### Calculated transverse speed of sound, minimum optical phonon frequency and elastic constant C12 of crystals that contain copper

This table brings together the transverse speed of sound, minimum optical phonon frequency and elastic constant C12 of 16 crystals that contain copper. The numbers come from calculations with PET-OMAD-S in UPET.

```
crystal,transverse speed of sound (km/s),min. optical phonon at Γ (cm⁻¹),C12 (GPa)
SrCuO2 (P4/mmm),3.34,142,126
NbAlCu2 (Heusler),1.96,141,142
Al2CuRh (P4/mmm),3.02,133,118
LuInCu2 (Heusler),1.90,107,79
TiAl2Cu (R3m),2.85,97,97
TiAl4Cu (P4/nmm),2.88,90,81
Cu2GeSnP4 (I-4),2.07,85,78
CuAuSn2 (P-3m1),1.66,81,73
Cu3PS4 (I-42m),2.81,71,78
CuSe2 (Pa-3),1.86,71,66
CuInS2 (I-42d),2.15,65,64
ZnCu2GeSe4 (I-42m),2.16,63,56
HfZnCu2Se4 (I-4),1.58,55,60
HfTaCu2 (P-6m2),1.28,48,141
KIn6Cu4 (P-6m2),1.84,47,41
TlCu2Se2 (I4/mmm),1.47,38,33
```

NbAlCu2 stands out with the highest elastic constant C12 in the table (142 GPa), and TlCu2Se2 has the lowest elastic constant C12 (33 GPa). The elastic constant C12 and the minimum optical phonon frequency follow each other fairly well. A higher elastic constant C12 usually means a higher minimum optical phonon frequency. Not every crystal fits, though. HfTaCu2 has an elastic constant C12 of 141 GPa against 78 GPa for Cu2GeSnP4, but its minimum optical phonon frequency, at 48 cm⁻¹, is lower than the 85 cm⁻¹ of Cu2GeSnP4. The 4 crystals that contain selenium have a mean elastic constant C12 of 54 GPa, compared with 93 GPa for the rest.